## Computed Poisson's ratio, maximum zone-centre phonon frequency without LO shift and volume per atom of selected crystals that contain gallium

For 8 crystals that contain gallium, we calculated the Poisson's ratio, maximum zone-centre phonon frequency without LO shift and volume per atom with PET-OMat-S+D3(BJ), using UPET, and collect the results in the following table. Calculations of this kind do not show whether all of these crystals can be made, and some of them exist only on paper.

| crystal | Poisson's ratio | max. phonon at Γ, no LO shift (cm⁻¹) | volume per atom (Å³) |
|---|---|---|---|
| AlGa2In3Sb6 (P3m1) | 0.3025 | 309.0 | 31.975 |
| Ga5As4P (Cm) | 0.2555 | 351.1 | 22.362 |
| Ga3SbAsP (Cm) | 0.2551 | 346.8 | 23.769 |
| Ga3InTe4 (P3m1) | 0.2533 | 272.9 | 31.070 |
| GaInS2 (R3m) | 0.2508 | 318.8 | 23.679 |
| Ga3InSe2S2 (P3m1) | 0.2508 | 318.4 | 24.182 |
| Ga3Se2S (Cm) | 0.2403 | 329.3 | 23.555 |
| Ga4Te3S (P3m1) | 0.2327 | 287.8 | 27.790 |

The highest maximum zone-centre phonon frequency without LO shift in the table belongs to Ga5As4P, with 351.1 cm⁻¹, and the lowest maximum zone-centre phonon frequency without LO shift to Ga3InTe4, with 272.9 cm⁻¹. Looking down the table, one sees that the maximum zone-centre phonon frequency without LO shift mostly runs opposite to the volume per atom: crystals with a larger volume per atom usually have a lower maximum zone-centre phonon frequency without LO shift. The trend does not hold for AlGa2In3Sb6 and Ga3InTe4. Although AlGa2In3Sb6 has the larger volume per atom of the two (31.975 Å³ against 31.070 Å³), its maximum zone-centre phonon frequency without LO shift is higher than that of Ga3InTe4 (309.0 cm⁻¹ against 272.9 cm⁻¹). The 4 crystals that contain indium have a mean maximum zone-centre phonon frequency without LO shift of 304.8 cm⁻¹, compared with 328.8 cm⁻¹ for the remaining crystals.